**Crystals that contain germanium: Poisson's ratio and shear modulus**

Values of Poisson's ratio and shear modulus for 13 crystals that contain germanium are given below. They were computed with SevenNet 0.13.0 using SevenNet-l3i5.

```
crystal	Poisson's ratio	shear modulus (GPa)
AgGeF6 (P-1)	0.27	12.1
GeSn (Pmma)	0.38	14.3
TiGe2O6 (C2)	0.18	17.9
ZnCu2GeSe4 (I-4)	0.34	20.9
Ta2GeC (P3m1)	0.41	24.6
ZrSi5Ge6 (Cm)	0.33	25.0
CaMgGe (half-Heusler)	0.26	26.9
Na4SiGeO6 (Cm)	0.28	29.8
Ti2NiPd3Ge3 (Amm2)	0.39	34.7
Si3Ge7 (Imm2)	0.30	35.1
Ni3Pd3Si2Ge (P-6)	0.39	43.2
Si11Ge3 (R3m)	0.28	43.6
Si2GeC (P-4m2)	0.32	45.5
```

Across the listed crystals, shear modulus and Poisson's ratio vary without a clear connection. Poisson's ratio ranges from 0.18 for TiGe2O6 to 0.41 for Ta2GeC.